**Computed density and mean nearest-neighbour distance in crystals of space group C2**

For 6 crystals of space group C2 I calculated the density and mean nearest-neighbour distance with SevenNet-l3i5, using SevenNet. The results are in the table. Unlike the other columns, the mean atomic mass came from the formula alone.

| crystal | density (g/cm³) | mean nearest-neighbour distance (Å) | mean atomic mass (u) |
|---|---|---|---|
| SnC2O6 | 4.254 | 1.4476 | 26.53 |
| TiSi2O6 | 2.384 | 1.6526 | 22.23 |
| HfSi2O6 | 3.754 | 1.6653 | 36.74 |
| ZrSi2O6 | 2.707 | 1.6700 | 27.04 |
| Ga3In5P8 | 4.596 | 2.4639 | 64.44 |
| Mg6BiSbAs2 | 3.795 | 2.7503 | 62.64 |

- The smallest mean nearest-neighbour distance belonged to SnC2O6 (1.4476 Å) and the largest mean nearest-neighbour distance to Mg6BiSbAs2 (2.7503 Å).
- There was a general tendency for a higher mean atomic mass to go with a larger mean nearest-neighbour distance.
- SnC2O6 and TiSi2O6 did not fit this. The mean atomic mass of SnC2O6 was higher (26.53 u against 22.23 u), but its mean nearest-neighbour distance was smaller, 1.4476 Å against 1.6526 Å.
- With only one element replaced by the next one down its group, the mean nearest-neighbour distance showed no steady trend (TiSi2O6 1.6526 Å, ZrSi2O6 1.6700 Å, HfSi2O6 1.6653 Å).